Calculations with PBE in CP2K supplied the work function and density of states near the Fermi level shown below for 6 films with (001) faces that contain gold. Structural relaxation had been carried out earlier with PBEsol.

| crystal | crystal structure | film | work function (eV) | DOS within 0.2 eV of the Fermi level (states/eV per atom) |
|---|---|---|---|---|
| HfMnAu(001) | – | 12 Å, Mn at the surface | 3.504 | 0.69 |
| ZrHfAu(001) | – | 12 Å, Zr at the surface | 4.114 | 1.08 |
| AuSn4(001) | Ccce | 13.0 Å | 4.221 | 0.45 |
| GaAu(001) | Pnma | 9.5 Å | 4.238 | 0.36 |
| Cu2Au(001) | – | 11 Å, Au at the surface | 5.140 | 0.29 |
| Au(001) | fcc | 12.2 Å | 5.173 | 0.27 |

Of the crystals listed, Au(001) has the largest work function, at 5.173 eV, and HfMnAu(001) the smallest, at 3.504 eV. A larger work function generally goes with a lower density of states near the Fermi level in this table, with some exceptions. The tendency does not hold for ZrHfAu(001) and HfMnAu(001). With a work function of 4.114 eV, ZrHfAu(001) exceeds HfMnAu(001) (3.504 eV), while its density of states near the Fermi level of 1.08 states/eV per atom is higher than the 0.69 states/eV per atom of HfMnAu(001).